Using VASP, PBE0 calculations were carried out for 15 crystals that contain fluorine. The table holds their calculated minimum direct gaps. Structure relaxation had been done earlier with PBE. Mean atomic masses were taken from the chemical formulas, not from the calculations.

| crystal | structure | mean atomic mass (u) | minimum direct gap (eV) |
|---|---|---|---|
| KAsF6 | R-3 | 28.5 | 8.0 |
| BaF2 | fluorite | 58.4 | 9.4 |
| LaYF6 | P2/m | 42.7 | 10.1 |
| NaBiBr2F2 | P4mm | 71.6 | 3.2 |
| NaBiI2F2 | P4mm | 87.3 | 3.0 |
| PbIF | P4/nmm | 117.7 | 3.9 |
| MgF2 | Pa-3 | 20.8 | 9.8 |
| ScF3 | R-3c | 25.5 | 9.4 |
| Na5AgF6 | P2/m | 28.1 | 5.3 |
| GaF3 | R-3c | 31.7 | 7.8 |
| CsAgF2 | R-3m | 69.7 | 4.7 |
| MgF2 | Imma | 20.8 | 9.3 |
| YF3 | ReO3 type | 36.5 | 10.4 |
| PbClF | P4/nmm | 87.2 | 5.3 |
| CdF2 | fluorite | 50.1 | 6.4 |

Crystals with a larger minimum direct gap mostly had a lower mean atomic mass. BaF2 and Na5AgF6 went against this tendency. BaF2 had the larger minimum direct gap (9.4 eV against 5.3 eV), yet its mean atomic mass (58.4 u) was higher than that of Na5AgF6 (28.1 u). The largest minimum direct gap in the table belonged to YF3 (10.4 eV), the smallest to NaBiI2F2 (3.0 eV).